Calculated distance to the site's neighbours and change in volume per atom for point defects in crystals that contain sulfur

Using the unnamed code at the HISS level, we have calculated the distance to the site's neighbours and change in volume per atom of 12 point defects in crystals that contain sulfur, and the table below sets them side by side.

```
crystal       crystal structure                      defect  mean distance to neighbours (Å)  change in volume (%)
HgS                 zinc blende  Pb-doped, cell of 32 atoms                             2.80                   2.0
CdS                   rock salt  Ca-doped, cell of 32 atoms                             2.79                   0.9
In2S3                      R-3c  Ge-doped, cell of 30 atoms                             2.77                   4.4
NbS                   NiAs type  Sb-doped, cell of 48 atoms                             2.62                   1.8
ZnGa2S4                   P-42m  Cd-doped, cell of 28 atoms                             2.49                   2.2
Ag3AsS4                  Pmn2_1  Bi-doped, cell of 32 atoms                             2.43                   2.5
ZnS                    wurtzite  Ir-doped, cell of 36 atoms                             2.38                   0.4
Cu2ZnSnS4                 I-42m  Fe-doped, cell of 32 atoms                             2.36                   0.3
MgHgS2                       Cm  Zn-doped, cell of 32 atoms                             2.35                  −0.9
CuInS2                    I-42d   W-doped, cell of 40 atoms                             2.33                  −0.9
CdAg2SnSe2S2               Fmm2   O-doped, cell of 32 atoms                             2.27                  −2.5
V5S4                       I4/m   C-doped, cell of 27 atoms                             2.14                  −1.7
```

In the table, Ge-doped In2S3 has the largest change in volume per atom and O-doped CdAg2SnSe2S2 the smallest, with values of 4.4 % and −2.5 % respectively. The table suggests that the change in volume per atom generally follows the distance to the site's neighbours: crystals whose distance to the site's neighbours is larger mostly have a change in volume per atom that is larger too. Ca-doped CdS is one case that doesn't fit. Its distance to the site's neighbours of 2.79 Å is larger than the 2.43 Å of Bi-doped Ag3AsS4. Its change in volume per atom of 0.9 % is smaller than the 2.5 % of Bi-doped Ag3AsS4. Although the distance to the site's neighbours of Ca-doped CdS, 2.79 Å, is close to that of Ge-doped In2S3, 2.77 Å, the change in volume per atom of the two is clearly different: 0.9 % against 4.4 %.